VASP 6.6.1 calculations at the PBEsol level gave the effective electron mass, mean nearest-neighbour distance, formation energy and minimum direct gap of 13 crystals that contain indium shown in the table. Calculations of this kind do not show whether all of these crystals can be made. Some of them exist only on paper.

| crystal | structure | electron mass (mₑ) | mean nearest-neighbour distance (Å) | formation energy (eV/atom) | minimum direct gap (eV) |
|---|---|---|---|---|---|
| GaIn2BiO6 | R3 | 0.532 | 2.08 | -1.601 | 2.378 |
| AlInS3 | P6_3/mmc | 0.146 | 2.42 | -0.762 | 1.176 |
| Sc2Al3InN6 | Amm2 | 0.438 | 2.05 | -1.205 | 1.639 |
| AlGaIn2S6 | P1 | 0.244 | 2.28 | -0.698 | 1.447 |
| AlGa4In2N7 | Imm2 | 0.127 | 1.98 | -0.537 | 0.808 |
| Sc2Al3In3O12 | R3 | 0.342 | 1.96 | -2.645 | 3.111 |
| YGa2InN4 | R3m | 0.259 | 2.23 | -0.426 | 1.336 |
| Ga4InP5 | I-4m2 | 0.163 | 2.38 | -0.350 | 1.315 |
| Ga2InAsP2 | Imm2 | 0.059 | 2.40 | -0.298 | 0.677 |
| GaInSn2O6 | R3 | 1.000 | 2.07 | -1.553 | 1.454 |
| YInCO | P6_3mc | 0.267 | 2.22 | -1.185 | 1.128 |
| AlInB2N4 | R3m | 0.400 | 1.68 | -0.486 | 0.803 |
| YSc3In2N6 | Amm2 | 0.373 | 2.24 | -1.246 | 0.817 |

The formation energy and the effective electron mass tend to change in opposite directions: crystals with a higher formation energy mostly have a smaller effective electron mass. This does not hold for Sc2Al3InN6 and Sc2Al3In3O12: Sc2Al3InN6 has the higher formation energy of the two, -1.205 eV/atom compared with -2.645 eV/atom, while its effective electron mass of 0.438 mₑ is larger than the 0.342 mₑ of Sc2Al3In3O12. For the 4 crystals that contain oxygen, the mean effective electron mass is 0.535 mₑ. The rest have a mean of 0.245 mₑ. Of all crystals in the table, GaInSn2O6 has the largest effective electron mass, at 1.000 mₑ. Ga2InAsP2 has the smallest, at 0.059 mₑ.